## Table of degree of spin polarisation near the Fermi level, maximum atomic spin moment and density of states near the Fermi level for crystals of space group R3m

Using VASP 6.6.1 with SCAN, degree of spin polarisation near the Fermi level, maximum atomic spin moment and density of states near the Fermi level were computed for 8 crystals of space group R3m, and these values make up the table below. Before these calculations, all structures were relaxed with a different method, PBEsol. Unlike the other columns, the mean atomic mass comes from the chemical formula, not from the calculations.

| crystal | mean atomic mass (u) | degree of spin polarisation (%) | max. spin moment of an atom (μB) | DOS within 0.2 eV of the Fermi level (states/eV per atom) |
|---|---|---|---|---|
| Co2Pt2SnSb | 125 | 18 | 2.1 | 0.4 |
| Mn2Pt2SnSb | 123 | 6 | 4.0 | 0.4 |
| Cr2Pt2SnSb | 122 | 36 | 3.5 | 0.8 |
| Fe2AsI | 78 | 37 | 2.8 | 0.5 |
| Fe2AsBr | 67 | 70 | 3.1 | 0.7 |
| Fe2AsCl | 56 | 58 | 3.1 | 0.7 |
| GaInCuO4 | 45 | 88 | 0.7 | 0.1 |
| TiCrCN | 31 | 47 | 2.4 | 0.3 |

Next, set mean atomic mass against degree of spin polarisation near the Fermi level. On the whole, the crystals with a higher mean atomic mass are those with a lower degree of spin polarisation near the Fermi level. Fe2AsBr runs against this trend. Its mean atomic mass is higher than that of TiCrCN (67 u against 31 u), yet its degree of spin polarisation near the Fermi level is higher (70 % against 47 %). Among the crystals, 3 contain tin. Their mean degree of spin polarisation near the Fermi level is 20 %, while that of the others is 60 %.